### Computed minimum direct gaps of crystals of space group R32

Calculated with TPSS in VASP 6.6.1, the minimum direct gaps of 9 crystals of space group R32 are collected in the table below. Relaxation of the structures had been done with PBEsol in advance. The mean atomic mass is not a calculated result but follows from the formula.

| crystal | mean atomic mass (u) | minimum direct gap (eV) |
|---|---|---|
| ScBiO3 | 60 | 2.340 |
| HfZnO3 | 58 | 3.699 |
| KLiBi2O6 | 56 | 0.314 |
| KLiTa2O6 | 50 | 2.666 |
| ScInO3 | 42 | 3.266 |
| LaYAl2O6 | 38 | 4.802 |
| YScO3 | 36 | 4.667 |
| ScGaO3 | 33 | 4.138 |
| ScAlO3 | 24 | 4.755 |

With 4.802 eV, LaYAl2O6 has the largest minimum direct gap listed, while KLiBi2O6 has the smallest at 0.314 eV. In most cases, the crystals whose mean atomic mass is higher have a smaller minimum direct gap. Not every pair follows this. For HfZnO3, the mean atomic mass is higher than for KLiTa2O6 (58 u against 50 u), but the minimum direct gap is larger (3.699 eV against 2.666 eV). The series ScAlO3 4.755 eV, ScGaO3 4.138 eV, ScInO3 3.266 eV changes one element down a group, and each step lowers the minimum direct gap. It remains open from these calculations whether each crystal can be made. Several of them exist only on paper.